This table covers 19 point defects in crystals that contain selenium. Its columns give the defect formation energy and gap between filled and empty levels, computed with PBEsol using VASP 6.6.1.

```
crystal      crystal structure                                                                               defect  defect formation energy (eV)  gap between filled and empty levels (eV)
InBiSe3                      –                          Se vacancy (next to 3 Bi and 3 In), sheet, cell of 34 atoms                           1.8                                     0.661
HfCrCuSe4                 P2/m                                                  Cu-on-Cr antisite, cell of 28 atoms                           1.2                                     0.000
Zn3Hg3Te5Se               P3m1                                                     H interstitial, cell of 37 atoms                           1.2                                     0.000
CdPbTeSe                   R3m          Se-on-Te antisite, +3% biaxial strain in the (0001) plane, cell of 28 atoms                          -0.3                                     0.147
Sn2Pb2SeS3                  Cm                                  Pb vacancy (next to 5 S and 1 Se), cell of 31 atoms                           1.2                                     0.000
CdHg3Se4                 P-42m  Hg vacancy (site 2 of 2), −0.5% biaxial strain in the (001) plane, cell of 31 atoms                           2.0                                     0.000
CdCu2GeSe4               I-42m                                                         Cd vacancy, cell of 31 atoms                           1.6                                     0.000
ScSbTe2Se                    –                                           Sb-on-Sc antisite, sheet, cell of 35 atoms                           2.5                                     0.952
Zn2TeSe                  P-4m2                                                  Te-on-Se antisite, cell of 32 atoms                           0.5                                     0.990
Cd4HgTe3Se2               Imm2                                    Hg-on-Cd antisite (site 2 of 4), cell of 30 atoms                           0.6                                     0.024
SnPbSe2                     Cm                                    Se-on-Pb antisite (site 3 of 3), cell of 24 atoms                           2.1                                     0.000
WSe2                         –                                            Se-on-W antisite, sheet, cell of 36 atoms                           5.7                                     0.265
WTeSe                        –                                           Se-on-Te antisite, sheet, cell of 36 atoms                          -0.8                                     1.317
GaInTeSe                     –                                           Se-on-Te antisite, sheet, cell of 36 atoms                          -0.7                                     0.563
WMo2Se6                      –                             Se-on-Mo antisite (site 1 of 2), sheet, cell of 27 atoms                           5.2                                     0.095
Sn2TeSe                   R-3m                                                         Sn vacancy, cell of 27 atoms                           1.0                                     0.000
CdSe                    Cmc2_1              Se vacancy, −0.8% biaxial strain in the (11-20) plane, cell of 31 atoms                           1.4                                     1.287
BiSbTe2Se                    –                                                  Bi vacancy, sheet, cell of 19 atoms                           2.1                                     0.000
Ge3Sn3TeSe5               P3m1                                           Sn vacancy (site 1 of 3), cell of 35 atoms                           0.9                                     0.000
```

Sorting by defect formation energy does not sort the gap between filled and empty levels. The two look unrelated in this set of crystals. Take the 3 crystals that contain tungsten as one group. Their defect formation energy averages 3.4 eV. Everything else averages 1.2 eV. In the table, the Se-on-W antisite in WSe2 has the highest defect formation energy. That value is 5.7 eV. At the other end sits the Se-on-Te antisite in WTeSe, with -0.8 eV. These are neutral defects. Their energies count atoms as exchanged with the pure elements.